For 18 crystals that contain lithium, transverse speed of sound, longitudinal speed of sound and band gap were calculated with PBEsol using VASP. The results are tabulated below.

```
crystal,transverse speed of sound (km/s),longitudinal speed of sound (km/s),band gap (eV)
Li2ZrN2 (P-3m1),5.198,8.233,1.69
Li7NbO6 (R3),4.369,7.599,3.81
Li5MoAsPN (Pmmm),3.867,6.540,0.00
LiScS2 (R-3m),3.792,6.372,1.32
Li2S (Pnma),3.733,6.529,3.75
Li2ClF (P4/mmm),3.643,6.146,6.39
Li4Zn4As3P (P-43m),3.190,5.226,0.89
Li2CuAs (P6_3/mmc),3.075,5.088,0.00
Li4Mg4BiAs3 (P-43m),2.964,4.869,0.59
Li2ZnSiS4 (I-4),2.866,5.444,3.25
LiGa2Ni (Heusler),2.794,5.045,0.00
Li2AlPd (F-43m),2.753,5.191,0.00
RbNaLi2O2 (Pmn2_1),2.419,4.164,1.64
Li4ZnCdCl8 (F-43m),2.097,4.210,3.86
Li2IBr (P4/mmm),2.022,3.427,4.40
LiBiSe2 (R-3m),1.938,3.365,0.90
LiAu3 (Cu3Au type),1.502,3.363,0.00
LiAg3Cl4 (Pm-3m),1.435,3.626,0.91
```

The band gap varies without clear regard to the longitudinal speed of sound. The 3 crystals that contain chlorine have a mean band gap of 3.72 eV, the others one of 1.48 eV.